Films with (100) faces: band gap, electron affinity and ionisation energy

The table below lists band gap, electron affinity and ionisation energy for 14 films with (100) faces. All values were calculated with SCAN in VASP. Before these calculations, the structures were relaxed with PBEsol.

```
crystal	crystal structure	film	band gap (eV)	electron affinity (eV)	ionisation energy (eV)
TiO2(100)	C2/m	5.8 Å	3.763	4.6	8.33
ZrGeO4(100)	Cmmm	13.1 Å	1.599	6.6	8.19
ZrO2(100)	–	8 Å, O at the surface	4.037	3.7	7.69
SiGeSn2O8(100)	Cmm2	9.6 Å	1.269	6.1	7.33
Zr3Se2O4(100)	–	8 Å, Se at the surface	2.197	4.5	6.74
NbNO(100)	I4_1md	7.8 Å	1.803	4.8	6.63
La3Ga3Se2O7(100)	–	8 Å, Se at the surface	1.481	4.7	6.17
RbGeCl3(100)	P2_1/m	10.9 Å	4.133	2.0	6.17
In3As2P(100)	Imm2	8.5 Å	1.246	4.0	5.20
Bi2SO2(100)	I4/mmm	7.6 Å	1.821	3.3	5.16
Ga3Sb2As(100)	I-4m2	10.6 Å	0.493	4.1	4.63
Mg4ZnO5(100)	C2/m	4.3 Å	0.765	3.8	4.52
RbLiSe(100)	P4/nmm	11.4 Å	2.607	1.5	4.14
LiBeAs(100)	P4/nmm	3.7 Å	1.778	2.3	4.06
```

Crystals with a higher ionisation energy mostly have a larger electron affinity as well. It is a tendency, not a strict rule. ZrO2(100) is one case that doesn't fit. Its ionisation energy of 7.69 eV is higher than the 6.17 eV of La3Ga3Se2O7(100). Its electron affinity of 3.7 eV is smaller than the 4.7 eV of La3Ga3Se2O7(100). Likewise, RbGeCl3(100) and Mg4ZnO5(100) do not follow it. For ionisation energy, RbGeCl3(100) comes out at 6.17 eV and Mg4ZnO5(100) at 4.52 eV, so RbGeCl3(100) has the higher ionisation energy. For electron affinity, RbGeCl3(100) gives 2.0 eV and Mg4ZnO5(100) gives 3.8 eV, so the electron affinity of RbGeCl3(100) is smaller.